## Crystals that contain iron compared by degree of spin polarisation near the Fermi level and density of states near the Fermi level

Here we compare degree of spin polarisation near the Fermi level and density of states near the Fermi level for 7 crystals that contain iron. The values come from calculations with PW91, run in SIESTA. Each crystal structure was first relaxed with PBEsol, then used in these calculations. The mean atomic mass is not a calculated result. It follows from the formula.

```
crystal     structure  mean atomic mass (u)  degree of spin polarisation (%)  DOS within 0.2 eV of the Fermi level (states/eV per atom)
FeMoSi2          P2_1                  52.0                                1                                                        0.8
CdFe4P4S       I4/mmm                  49.2                               14                                                        0.7
BiFeO3           P4mm                  62.6                               16                                                        0.2
Ta4Fe2IrOs       R-3m                 152.2                               26                                                        0.8
ScFeBC           P4mm                  30.9                               47                                                        0.6
BaHfFe2O6      P4/mmm                  52.4                               58                                                        0.5
FeNi3            Pmmn                  58.0                               63                                                        0.8
```

At the top of the range is FeNi3, with the highest degree of spin polarisation near the Fermi level: 63 %. At the bottom is FeMoSi2, with 1 %. Compare degree of spin polarisation near the Fermi level with mean atomic mass. No clear pattern emerges in this table.